### Calculated minimum direct gap and effective hole mass of crystals that contain germanium

The table lists 16 crystals that contain germanium with their minimum direct gap and effective hole mass, calculated with PBEsol in GPAW 26.7.0. Values of mean atomic mass follow directly from the chemical formula.

| crystal | structure | minimum direct gap (eV) | mean atomic mass (u) | hole mass (mₑ) |
|---|---|---|---|---|
| Al2Ga2GeO8 | C2/m | 2.935 | 30.31 | 2.67 |
| ZrGeO4 | Pmma | 2.597 | 37.98 | 2.15 |
| In2GeSnO6 | R3 | 1.597 | 51.70 | 1.82 |
| Hf5GeN8 | Pm | 1.383 | 76.94 | 1.63 |
| BaGeO3 | R-3m | 2.055 | 51.59 | 1.61 |
| TiGe2SnO8 | Cmm2 | 1.897 | 36.65 | 1.51 |
| Hf4SiGeSn2O16 | P-4m2 | 3.290 | 54.50 | 1.47 |
| Ge3SnO8 | Cmmm | 1.133 | 38.72 | 1.34 |
| Os4Si3Ge | R3 | 0.515 | 114.73 | 1.16 |
| ZrSiGeN4 | I2_12_12_1 | 2.909 | 35.42 | 0.94 |
| TiNiGe | half-Heusler | 1.379 | 59.73 | 0.88 |
| Li2GePbSe4 | I-4 | 1.171 | 76.20 | 0.80 |
| Ge5PbC6 | P3m1 | 1.117 | 53.53 | 0.46 |
| Mg4GeBr4 | P-43m | 0.631 | 54.39 | 0.30 |
| Si5Ge | Pmma | 0.569 | 35.51 | 0.20 |
| Tl2Ge2I3Br3 | Cm | 0.545 | 117.44 | 0.07 |

A larger minimum direct gap tends to go with a larger effective hole mass, though not in every case. Against the tendency, the effective hole mass of ZrSiGeN4 is smaller than that of Hf5GeN8 (0.94 mₑ against 1.63 mₑ), although ZrSiGeN4 has the larger minimum direct gap (2.909 eV against 1.383 eV).

A mean effective hole mass of 1.80 mₑ is found for the 7 crystals that contain oxygen, against 0.72 mₑ for the rest. The minimum direct gap of Al2Ga2GeO8 (2.935 eV) is close to that of ZrSiGeN4 (2.909 eV). Their effective hole masses, 2.67 mₑ and 0.94 mₑ, differ clearly. The effective hole mass of Al2Ga2GeO8, 2.67 mₑ, is the largest effective hole mass in the table. At the other end stands Tl2Ge2I3Br3 with 0.07 mₑ.